Table of effective hole mass, band gap and effective electron mass for crystals that contain silver

The table below lists the effective hole mass, band gap and effective electron mass of 10 crystals that contain silver, which I calculated with PBEsol in VASP 6.6.1. Measured band gaps are usually larger than those calculated with PBEsol.

| crystal | structure | hole mass (mₑ) | band gap (eV) | electron mass (mₑ) |
|---|---|---|---|---|
| KNa2Ti2AgO6 | C2 | 2.01 | 1.8 | 0.634 |
| Ag2SnBr6 | Fm-3m | 0.97 | 0.4 | 0.456 |
| LiAgCl2 | R3m | 1.91 | 2.2 | 0.389 |
| CsAg2IBrCl | Amm2 | 1.01 | 2.1 | 0.328 |
| AgCl | rock salt | 0.63 | 0.7 | 0.256 |
| Na2AgI3 | P-3m1 | 0.84 | 2.3 | 0.226 |
| Mg2Ag4Ge2Te5S3 | P1 | 0.29 | 0.4 | 0.190 |
| InAg7S4 | C2/m | 0.64 | 0.6 | 0.184 |
| Li3AgH4 | R-3m | 0.18 | 1.1 | 0.137 |
| Zn4AlGaAg2Se8 | Amm2 | 0.22 | 0.8 | 0.084 |

KNa2Ti2AgO6 has the largest effective electron mass in the table, at 0.634 mₑ, and Zn4AlGaAg2Se8 the smallest effective electron mass, at 0.084 mₑ. Crystals with a larger effective hole mass tend to have a larger effective electron mass as well, though not in every case. Not every crystal fits. Compared with Ag2SnBr6, LiAgCl2 has a larger effective hole mass (1.91 mₑ versus 0.97 mₑ) but a smaller effective electron mass (0.389 mₑ versus 0.456 mₑ).